Listed below are 12 crystals that contain selenium with their maximum zone-centre phonon frequency without LO shift and mean nearest-neighbour distance, as obtained from PBE+D3(BJ) calculations in VASP.

| crystal | structure | max. phonon at Γ, no LO shift (cm⁻¹) | mean nearest-neighbour distance (Å) |
|---|---|---|---|
| NbPtSe2S2 | P2/m | 316.5 | 2.473 |
| CdSe | wurtzite | 185.7 | 2.649 |
| NaGaSe2 | P-6m2 | 289.7 | 2.596 |
| ScSbTeSe2 | R3m | 257.5 | 2.791 |
| In4Te2SeS | P3m1 | 229.3 | 2.722 |
| MgSe | zinc blende | 278.6 | 2.560 |
| ScGaTeSe2 | R3m | 267.6 | 2.673 |
| In4Se3S | P3m1 | 257.7 | 2.630 |
| Ga2In2TeSe3 | P3m1 | 256.8 | 2.604 |
| Sn4Se5S3 | Cm | 294.9 | 2.650 |
| Ga3InSe2S2 | P3m1 | 317.1 | 2.452 |
| NaGaTeSe | R3m | 178.8 | 2.748 |

For most crystals in the table, a larger mean nearest-neighbour distance is accompanied by a lower maximum zone-centre phonon frequency without LO shift. An exception to this tendency is ScSbTeSe2: its mean nearest-neighbour distance is larger than that of CdSe (2.791 Å against 2.649 Å), yet its maximum zone-centre phonon frequency without LO shift is higher (257.5 cm⁻¹ against 185.7 cm⁻¹). The mean nearest-neighbour distance of CdSe is 2.649 Å and that of Sn4Se5S3 is 2.650 Å, so the two are close in this respect. Their maximum zone-centre phonon frequency without LO shift, however, is 185.7 cm⁻¹ and 294.9 cm⁻¹ respectively. Among the listed crystals, the mean nearest-neighbour distance of ScSbTeSe2 is largest and that of Ga3InSe2S2 is smallest, with 2.791 Å and 2.452 Å respectively.

Whether each of these crystals can actually be made is not established by such calculations, and some are known only on paper.